## Calculated maximum gap near the Fermi level and defect formation energy of point defects in crystals that contain nitrogen

This table contains calculated maximum gap near the Fermi level and defect formation energy for 10 point defects in crystals that contain nitrogen. Method: HSE06. Program: VASP.

```
crystal       crystal structure                                            defect  max. gap near the Fermi level (eV)  defect formation energy (eV)
Si5SnN8                      Pm         N vacancy (site 4 of 8), cell of 27 atoms                                1.62                           1.8
LiH3C3N3ClO3                R3m                       H vacancy, cell of 27 atoms                                2.91                           3.1
Y2CN2O2                P6_3/mmc                  O interstitial, cell of 43 atoms                                4.63                           0.8
HC2N3                    Cmc2_1                  N interstitial, cell of 49 atoms                                2.37                           7.5
AlBN2                       R3m                B-on-Al antisite, cell of 52 atoms                                4.51                           0.0
Ga2B3N5                      Cm        Ga vacancy (site 2 of 2), cell of 29 atoms                                2.12                           5.3
ZrSi3Ge2N8                   Cc                 Ge interstitial, cell of 29 atoms                                2.29                           3.7
Si3Sn3N8                     C2         N vacancy (site 3 of 4), cell of 27 atoms                                1.20                           3.2
PdN2O6                        –  O vacancy (site 1 of 3), sheet, cell of 35 atoms                                3.64                           0.7
SrN6                       Fddd                  O interstitial, cell of 57 atoms                                3.87                           0.9
```

The largest maximum gap near the Fermi level in the table belongs to the O interstitial in Y2CN2O2 (4.63 eV), the smallest maximum gap near the Fermi level to the N vacancy in Si3Sn3N8 (1.20 eV). Where the maximum gap near the Fermi level is larger, the defect formation energy is mostly lower. An exception is the N interstitial in HC2N3: its maximum gap near the Fermi level is larger than that of the N vacancy in Si5SnN8 (2.37 eV against 1.62 eV), but its defect formation energy is higher (7.5 eV against 1.8 eV). Maximum gap near the Fermi level: 2.12 eV (the Ga vacancy in Ga2B3N5) against 1.20 eV (the N vacancy in Si3Sn3N8). Defect formation energy: 5.3 eV (the Ga vacancy in Ga2B3N5) against 3.2 eV (the N vacancy in Si3Sn3N8). Here too the maximum gap near the Fermi level of the Ga vacancy in Ga2B3N5 is larger and its defect formation energy is higher, contrary to the tendency. Averaged over the 3 crystals that contain silicon, the maximum gap near the Fermi level is 1.70 eV. Over the others it is 3.44 eV. The energies listed are for neutral defects, with the pure elements as the reservoir for exchanged atoms.